# A table of point defects in crystals that contain indium with their distance to the site's neighbours and change in volume per atom

For 8 point defects in crystals that contain indium, the table gives the distance to the site's neighbours and change in volume per atom. These are calculated values, obtained with PBEsol in GPAW.

```
crystal,crystal structure,defect,mean distance to neighbours (Å),change in volume (%)
CaIn2Si2,P4mm,25% Mg,2.9955,-1.8
GaInS3,R32,"As-doped, cell of 30 atoms",2.6525,1.4
In5SbAs4,Cm,20% Pb,2.7931,4.6
Al4In4Sb3As5,Cm,25% Si,2.4687,-0.6
AlIn5N6,P3m1,6.67% Sn,2.0782,0.4
LuInAu2,Heusler,"Pb-doped, cell of 32 atoms",3.0394,0.9
Al2InP3,I-4m2,"Cd-doped, cell of 30 atoms",2.5114,-0.2
In2AsP,P-4m2,12.5% Cd,2.5563,-0.6
```

The change in volume per atom and the distance to the site's neighbours do not appear to be related in any clear way here. The change in volume per atom ranges from -1.8 % for CaIn2Si2 with 25% Mg up to 4.6 % for In5SbAs4 with 20% Pb.